**Calculated change in volume per atom and distance to the site's neighbours of point defects in crystals that contain scandium**

For 13 point defects in crystals that contain scandium, the change in volume per atom and distance to the site's neighbours were calculated with PET-OMAD-S. The calculations were performed with UPET, and the results are collected in the table.

| crystal | crystal structure | defect | change in volume (%) | mean distance to neighbours (Å) |
|---|---|---|---|---|
| ScTe | P6_3/mmc | 6.25% Zr | -0.07 | 2.92 |
| ScAl3 | P4/mmm | 8.33% Ge, −1.5% biaxial strain in the (001) plane | 0.20 | 2.88 |
| ScAlGaN3 | P3m1 | Zr-doped, cell of 24 atoms | 1.19 | 2.19 |
| Sc2O3 | R-3c | Al-doped, cell of 40 atoms | -1.64 | 1.98 |
| Sc7P3 | P6_3mc | Nb-doped, cell of 40 atoms | -0.79 | 2.59 |
| Sc3AlN4 | R-3m | 8.33% Cd | 1.13 | 2.32 |
| ScN | R-3m | 12.5% O, +2% biaxial strain in the (111) plane | -0.38 | 2.30 |
| LiScTaS4 | P2/m | 6.25% Cl | 1.05 | 2.73 |
| MgSc6CdC2 | Fm-3m | Ga-doped, cell of 40 atoms | -1.00 | 3.12 |
| Sc2C | CdI2 type | 25% Ge | 9.77 | 2.56 |
| Sc5Al2N7 | R-3m | 4.76% O | -0.04 | 2.22 |
| Sc4Ge3 | I-43d | 8.33% Sn | 1.47 | 2.93 |
| Sc2PBr3 | P4/mmm | Te-doped, cell of 24 atoms | 3.13 | 2.90 |

For the crystals in the table, the distance to the site's neighbours gives no clear indication of the change in volume per atom. For Nb-doped Sc7P3 and Sc2C with 25% Ge, nearly identical distances to the site's neighbours (2.59 Å vs 2.56 Å) are accompanied by distinctly different changes in volume per atom (-0.79 % vs 9.77 %).